## Crystals of space group C2: computed maximum zone-centre phonon frequency without LO shift and density

Listed here are the maximum zone-centre phonon frequency without LO shift and density of 12 crystals of space group C2. All values were obtained from PET-OMat-S calculations run in UPET.

```
crystal,"max. phonon at Γ, no LO shift (cm⁻¹)",density (g/cm³)
Co6AsP,391.35,8.43
Si3Pb3N8,889.18,7.23
TiNbN2,602.58,6.78
Ge7SnPb6,192.93,6.74
Ti3NbSi4Ge4,384.07,5.79
Al8Ni2PtRu,383.05,5.58
Mg3Zn3In4N8,584.51,5.45
Al2Cu2Te3S,366.97,4.88
Mg4Hg2Te4SeS,300.55,4.83
YSc2Al3N6,687.21,4.47
Si2GeSnO8,1059.52,3.21
NaCrP2S7,566.73,2.14
```

No consistent tendency linking density to maximum zone-centre phonon frequency without LO shift can be made out from these data. Similar density does not mean similar maximum zone-centre phonon frequency without LO shift here: TiNbN2 and Ge7SnPb6 are at 6.78 g/cm³ and 6.74 g/cm³ in density, but at 602.58 cm⁻¹ and 192.93 cm⁻¹ in maximum zone-centre phonon frequency without LO shift. The 3 crystals that contain sulfur have a mean density of 3.95 g/cm³. For the remaining crystals it is 5.96 g/cm³.